Here are 11 crystals that contain aluminium. The columns show minimum direct gaps. These are calculated values. The method is LDA, and the program is VASP 6.6.1. Before these calculations, the structures were relaxed. The method for that step was PBE. The mean atomic mass is not a calculated result. It follows from the formula.

| crystal | minimum direct gap (eV) | mean atomic mass (u) |
|---|---|---|
| AlB2N3 (Imm2) | 3.15 | 15.10 |
| AlBN2 (P3m1) | 4.96 | 16.45 |
| Al3GaO6 (R3) | 4.58 | 24.67 |
| Al3Ga2BN6 (Cm) | 3.28 | 26.27 |
| Y2Al3BN6 (Cm) | 2.27 | 29.47 |
| AlGaSeO6 (P-42_1m) | 0.44 | 30.19 |
| Sr2NbAlO6 (P4/mmm) | 1.03 | 39.11 |
| InAlN2 (Pmc2_1) | 1.26 | 42.45 |
| InAlN2 (P3m1) | 0.89 | 42.45 |
| La2ScAlO6 (P4/mmm) | 2.82 | 44.58 |
| GaAlAs2 (C222) | 0.75 | 61.64 |

There is an inverse trend here. Where the minimum direct gap is larger, the mean atomic mass is mostly lower. An exception is La2ScAlO6 compared with AlGaSeO6. Its minimum direct gap is larger: 2.82 eV versus 0.44 eV. Its mean atomic mass is higher: 44.58 u versus 30.19 u. Split the table into two groups. The 4 crystals that contain boron have a mean minimum direct gap of 3.42 eV. The rest average 1.68 eV.